### Results for nickel-doped crystals: density of states near the Fermi level and substitution energy

The table below lists the density of states near the Fermi level and substitution energy of 15 nickel-doped crystals, all calculated with r2SCAN+rVV10 in the unnamed plane-wave code.

```
crystal  crystal structure                      defect  DOS within 0.4 eV of the Fermi level (states/eV per atom)  substitution energy (eV)
TiN              rock salt  Ni-doped, cell of 32 atoms                                                       0.40                      4.42
AlCuPt2             P4/mmm  Ni-doped, cell of 32 atoms                                                       0.29                      0.18
VMoN2             P6_3/mmc  Ni-doped, cell of 32 atoms                                                       0.42                      4.83
Y3Pd4                  R-3  Ni-doped, cell of 28 atoms                                                       0.49                      1.27
Cu4Pd                 C2/m  Ni-doped, cell of 30 atoms                                                       0.33                      0.53
WSi2                I4/mmm  Ni-doped, cell of 27 atoms                                                       0.15                      2.10
AlPd             CsCl type  Ni-doped, cell of 32 atoms                                                       0.33                      0.63
PtSn2             fluorite  Ni-doped, cell of 24 atoms                                                       0.33                      0.95
CoSi2             fluorite  Ni-doped, cell of 24 atoms                                                       0.28                     -0.25
Cr3Rh                Pm-3n  Ni-doped, cell of 32 atoms                                                       1.32                     -0.02
FePt3               P4/mmm  Ni-doped, cell of 32 atoms                                                       0.76                      0.92
GaFe3                Fm-3m  Ni-doped, cell of 32 atoms                                                       0.79                      0.34
V3Cu2               I4/mmm  Ni-doped, cell of 25 atoms                                                       0.75                     -0.42
Pt2Si3            P6_3/mmc  Ni-doped, cell of 40 atoms                                                       0.26                      0.41
Sb                    R-3m  Ni-doped, cell of 32 atoms                                                       0.33                      1.21
```

The substitution energy ranged from -0.42 eV for Ni-doped V3Cu2 up to 4.83 eV for Ni-doped VMoN2. No clear relation between the substitution energy and the density of states near the Fermi level was seen in this table. The defects were neutral. Their energies were taken with atoms exchanged with the pure elements.